# Point defects in crystals that contain silicon compared by change in volume per atom and distance to the site's neighbours

UPET calculations at the PET-OMat-S level gave the change in volume per atom and distance to the site's neighbours of the 11 point defects in crystals that contain silicon listed here.

| crystal | crystal structure | defect | change in volume (%) | mean distance to neighbours (Å) |
|---|---|---|---|---|
| Si5Ge6Sn | Pm | C-doped, cell of 24 atoms | -5.6 | 2.062 |
| Si3N4 | P31c | Ge-doped, cell of 28 atoms | 1.6 | 1.836 |
| HfNi2Si2 | I4/mmm | Zr-doped, cell of 25 atoms | 0.3 | 2.976 |
| CoSi | R3 | 12.5% Fe, +1.6% biaxial strain in the (111) plane | -0.1 | 2.539 |
| Pd2Si | antifluorite | Ga-doped, cell of 24 atoms | 0.8 | 2.545 |
| SiC | Amm2 | Ga-doped, +3% biaxial strain in the (001) plane, cell of 32 atoms | 0.7 | 2.113 |
| TiSi2 | Fddd | 4.17% Sn, −3% biaxial strain in the (010) plane | 1.2 | 2.719 |
| Si | diamond | As-doped, cell of 54 atoms | 0.1 | 2.447 |
| Sr2Ni2SiGe | Pmm2 | As-doped, cell of 24 atoms | -0.4 | 2.384 |
| ZnSiN2 | R3m | O-doped, cell of 28 atoms | 1.9 | 2.074 |
| SiGeSn | P3m1 | 8.33% As | 0.4 | 2.567 |

Knowing the distance to the site's neighbours of a crystal in this table says little about its change in volume per atom.